For 8 films with (0001) faces, the density of states near the Fermi level and mean nearest-neighbour distance given below were calculated with PW91 using SIESTA.

```
crystal        crystal structure                    film  DOS within 0.2 eV of the Fermi level (states/eV per atom)  mean nearest-neighbour distance (Å)
Al3Ni2(0001)               P-3m1                   9.8 Å                                                        0.2                               2.4389
CoNiRe6(0001)                  –  9 Å, Co at the surface                                                        1.0                               2.5958
NiRe3(0001)                    –  9 Å, Ni at the surface                                                        0.7                               2.5964
GaCu3(0001)             P6_3/mmc                   8.5 Å                                                        0.4                               2.6013
NiPdRe6(0001)                  –  9 Å, Pd at the surface                                                        0.6                               2.6096
NiPtRe6(0001)                  –  9 Å, Pt at the surface                                                        0.6                               2.6150
Pd(0001)                     hcp                   4.6 Å                                                        2.3                               2.7677
Ag(0001)                     hcp                   9.6 Å                                                        0.3                               2.9335
```

The density of states near the Fermi level does not follow the mean nearest-neighbour distance in any clear way here.